Minimum direct gap, mean nearest-neighbour distance and electron affinity of single layers

The following table collects the minimum direct gap, mean nearest-neighbour distance and electron affinity for 12 single layers. Every entry comes from a calculation with LDA in Quantum ESPRESSO.

<table>
<tr><th>crystal</th><th>minimum direct gap (eV)</th><th>mean nearest-neighbour distance (Å)</th><th>electron affinity (eV)</th></tr>
<tr><td>BAs</td><td>0.7</td><td>1.9340</td><td>4.387</td></tr>
<tr><td>WMoS4</td><td>1.9</td><td>2.3816</td><td>4.200</td></tr>
<tr><td>PtSe2</td><td>1.6</td><td>2.4820</td><td>4.546</td></tr>
<tr><td>WMoSe4</td><td>1.6</td><td>2.5034</td><td>3.895</td></tr>
<tr><td>HfS2</td><td>1.9</td><td>2.5049</td><td>5.387</td></tr>
<tr><td>WSe2</td><td>1.7</td><td>2.5193</td><td>3.680</td></tr>
<tr><td>PtTe2</td><td>1.1</td><td>2.6593</td><td>4.259</td></tr>
<tr><td>WMoTe4</td><td>1.2</td><td>2.6999</td><td>3.821</td></tr>
<tr><td>WTe2</td><td>1.2</td><td>2.7252</td><td>3.703</td></tr>
<tr><td>Bi2S3</td><td>1.4</td><td>2.7483</td><td>5.557</td></tr>
<tr><td>Bi2Te3</td><td>1.2</td><td>3.0580</td><td>4.625</td></tr>
<tr><td>PbI2</td><td>2.8</td><td>3.1753</td><td>4.003</td></tr>
</table>

Plotting electron affinity against minimum direct gap for this table would show a scatter without a clear trend. The electron affinity ranges from 3.680 eV for WSe2 up to 5.557 eV for Bi2S3.